The band gaps tabulated here were calculated for 7 crystals that contain yttrium. The calculations used LDA and were run in VASP 6.6.1. Prior to these calculations, all structures had been relaxed using HSE06. Of the quantities tabulated, only the mean atomic mass is obtained from the formula rather than calculated.

| crystal | mean atomic mass (u) | band gap (eV) |
|---|---|---|
| YNbO4 (I4_1/a) | 41.0 | 3.922 |
| YVO4 (I4_1/amd) | 34.0 | 2.898 |
| Y2C3N6 (C2/m) | 27.1 | 2.319 |
| Y2SeO2 (I4/mmm) | 57.8 | 2.025 |
| Y3BiSe2O4 (Amm2) | 69.8 | 1.605 |
| YBiSeO2 (Cmcm) | 81.8 | 1.339 |
| YBi3Se2O4 (Amm2) | 93.8 | 1.298 |

Taken as a whole, the table suggests that a smaller band gap usually accompanies a higher mean atomic mass. YNbO4 and Y2C3N6 illustrate an exception: the mean atomic mass of YNbO4 (41.0 u) is higher than that of Y2C3N6 (27.1 u), but the band gap of YNbO4 (3.922 eV) is larger than that of Y2C3N6 (2.319 eV).

In terms of band gap, YNbO4 (3.922 eV) and YBi3Se2O4 (1.298 eV) mark the two ends of the range. Among the crystals that contain selenium, 4 in all, the mean band gap comes to 1.567 eV, whereas the other entries give a mean of 3.046 eV.